This table contains 9 films that contain sulfur with their surface energy and band gap, calculated with PBE+D3 in SIESTA 5.4.2.

| crystal | crystal structure | film | surface energy (J/m²) | band gap (eV) |
|---|---|---|---|---|
| BaAg2S2(11-20) | P-3m1 | 8.8 Å | 0.72 | 1.28 |
| NaBiS2(11-20) | R-3m | 8.0 Å | 0.66 | 1.75 |
| CdSO4(100) | Pmn2_1 | 6.6 Å | 0.62 | 2.64 |
| CdS(110) | zinc blende | 10.3 Å | 0.62 | 1.75 |
| Cd4SeS3(010) | Cm | 4.2 Å | 0.48 | 2.52 |
| CdHgSeS(11-20) | R3m | 6.4 Å | 0.48 | 1.32 |
| BaSnS2(010) | P2_1/c | 18.0 Å | 0.38 | 1.74 |
| Al2S3(10-11) | R-3c | 7.5 Å | 0.37 | 2.67 |
| CdHgTeS(11-20) | R3m | 8.7 Å | 0.32 | 1.12 |

The highest surface energy in the table is that of BaAg2S2(11-20) (0.72 J/m²), the lowest that of CdHgTeS(11-20) (0.32 J/m²). No clear dependence of band gap on surface energy is apparent in these data.